Crystals that contain aluminium: band gaps

The numbers below are calculated, not measured. They give band gaps for 15 crystals that contain aluminium, from G0W0@PBE runs in ABINIT 10.8.3. The structures were relaxed first, with PBEsol. These calculations used them as they were. The mean atomic mass only depends on the formula. It isn't one of the calculated values. Calculations like these cannot show that every crystal here can be made. Some of them are only known on paper.

| crystal | band gap (eV) | mean atomic mass (u) |
|---|---|---|
| LiAlF4 (P-43m) | 11.7 | 18 |
| AlBN2 (P3m1) | 5.5 | 16 |
| LaAlO3 (P3m1) | 3.5 | 43 |
| AlBPN (P3m1) | 2.1 | 21 |
| Al3As2P (P3m1) | 2.0 | 44 |
| Al2InAsP2 (P3m1) | 1.9 | 51 |
| ScAlN2 (R-3m) | 1.9 | 25 |
| Al2InAs2P (Cm) | 1.9 | 58 |
| AlGaAsP (Pmm2) | 1.8 | 51 |
| GaAlAs2 (P3m1) | 1.3 | 62 |
| Al3SbAs2 (P3m1) | 1.3 | 59 |
| AlN (WC type) | 1.0 | 20 |
| AlIn2Sb3 (P3m1) | 0.7 | 104 |
| AlGa2Sb3 (P3m1) | 0.7 | 89 |
| AlTlAsP (Pmm2) | 0.6 | 84 |

The largest band gap in the table belongs to LiAlF4 (11.7 eV). The smallest belongs to AlTlAsP (0.6 eV). If you sort by band gap, the mean atomic mass mostly drops as you go. A larger band gap tends to mean a lower mean atomic mass. AlN and Al2InAsP2 are a counterexample. With 1.9 eV against 1.0 eV, Al2InAsP2 has the larger band gap. But its mean atomic mass is higher: 51 u, against 20 u for AlN.